# Table of volume per atom, density of states near the Fermi level and formation energy: crystals of space group P2/m

The table below lists the volume per atom, density of states near the Fermi level and formation energy of 13 crystals of space group P2/m. I calculated all values with PBEsol in GPAW.

```
crystal     volume per atom (Å³)  DOS within 0.2 eV of the Fermi level (states/eV per atom)  formation energy (eV/atom)
TiNbCu2                    14.10                                                       0.82                        0.00
FeCo2Pt                    12.11                                                       0.91                       -0.03
Ta3Mo                      17.03                                                       1.05                       -0.06
NbW2Mo                     15.95                                                       0.42                       -0.07
InAu3Sb                    21.67                                                       0.35                       -0.08
AuBiSe4                    25.20                                                       0.19                       -0.13
TiTa2VSi4                  15.87                                                       0.68                       -0.18
In4CuAu3                   21.01                                                       0.42                       -0.18
TaNb4Ru5                   15.45                                                       0.67                       -0.26
Li3PtSn4                   21.32                                                       0.40                       -0.28
BaSrSi4                    23.82                                                       0.28                       -0.41
BaLaSi4                    22.73                                                       0.49                       -0.52
BaCaGa2Bi2                 30.34                                                       0.36                       -0.55
```

- The volume per atom is largest for BaCaGa2Bi2, with 30.34 Å³, and smallest for FeCo2Pt, with 12.11 Å³.
- In most cases, the crystal with the larger volume per atom has the lower density of states near the Fermi level.
- The tendency does not hold for Ta3Mo and TaNb4Ru5: although the volume per atom of Ta3Mo (17.03 Å³) is larger than that of TaNb4Ru5 (15.45 Å³), the density of states near the Fermi level of Ta3Mo (1.05 states/eV per atom) is higher than that of TaNb4Ru5 (0.67 states/eV per atom).
- The same happens for BaLaSi4 and Li3PtSn4. Of the two, BaLaSi4 has the larger volume per atom (22.73 Å³, compared with 21.32 Å³ for Li3PtSn4), and still its density of states near the Fermi level, 0.49 states/eV per atom, is higher than the 0.40 states/eV per atom I get for Li3PtSn4.
- I average the volume per atom separately: 25.63 Å³ for the 3 crystals that contain barium, and 17.97 Å³ for the rest.